## Films that contain manganese and their calculated density of states near the Fermi level, net spin moment per atom and work function

Using PBEsol in VASP, we obtain the density of states near the Fermi level, net spin moment per atom and work function of 9 films that contain manganese. The table below lists the results. We use crystal structures that were relaxed beforehand with PBE.

| crystal | crystal structure | film | DOS within 0.2 eV of the Fermi level (states/eV per atom) | net moment per atom (μB) | work function (eV) |
|---|---|---|---|---|---|
| Mn2Al5(100) | P4/mbm | 13.2 Å | 0.58 | 0.65 | 4.18 |
| Mn2GaHg(101) | – | 9 Å, Hg at the surface | 0.78 | 1.58 | 4.66 |
| MnO2(100) | rutile | 8.9 Å | 0.30 | 1.00 | 6.89 |
| Mn2As(001) | P4/nmm | 12.6 Å | 1.06 | 1.73 | 3.65 |
| MnGa(101) | – | 9 Å, Ga at the surface | 0.69 | 1.41 | 4.62 |
| CsMn2P2(101) | I4/mmm | 11.1 Å | 0.59 | 0.91 | 3.76 |
| MnSi(001) | P2_13 | 6.8 Å | 0.62 | 0.86 | 4.35 |
| MnP(001) | Pnma | 11.7 Å | 0.59 | 0.84 | 4.99 |
| MnAl2Cu(110) | P4/mmm | 8.0 Å | 0.58 | 0.67 | 4.65 |

The net spin moment per atom and the density of states near the Fermi level largely go together: a larger net spin moment per atom usually comes with a higher density of states near the Fermi level. MnO2(100) and MnP(001) go against this tendency: MnO2(100) has the larger net spin moment per atom (1.00 μB against 0.84 μB), yet its density of states near the Fermi level is lower (0.30 states/eV per atom against 0.59 states/eV per atom). Mn2As(001) has the largest net spin moment per atom in the table, 1.73 μB, and Mn2Al5(100) has the smallest, 0.65 μB.